Computed density and minimum direct gap for crystals of space group P4/mmm

This table gathers 11 crystals of space group P4/mmm and gives the density and minimum direct gap of each, as PBEsol predicts them in Quantum ESPRESSO.

```
crystal      density (g/cm³)  minimum direct gap (eV)
Rb2CaZnF6               4.13                     5.79
SrPbF4                  6.23                     4.84
ScTlF4                  5.12                     4.43
Cs3NaIBrCl2             3.36                     3.59
SrHfSnPbO6              8.35                     2.46
NaLiTa2O6               6.63                     2.33
CsLiTa2O6               7.69                     2.07
BaMgSn2O6               6.16                     1.32
ScAlBi2O6               8.25                     1.02
Li2TiWO6                5.02                     0.85
Ba2ScNbO6               6.11                     0.68
```

The density ranges from 3.36 g/cm³ for Cs3NaIBrCl2 up to 8.35 g/cm³ for SrHfSnPbO6. We find no obvious pattern linking the minimum direct gap to the density across the table. On average, the density comes to 6.89 g/cm³ for the 7 crystals that contain oxygen and to 4.71 g/cm³ for the rest.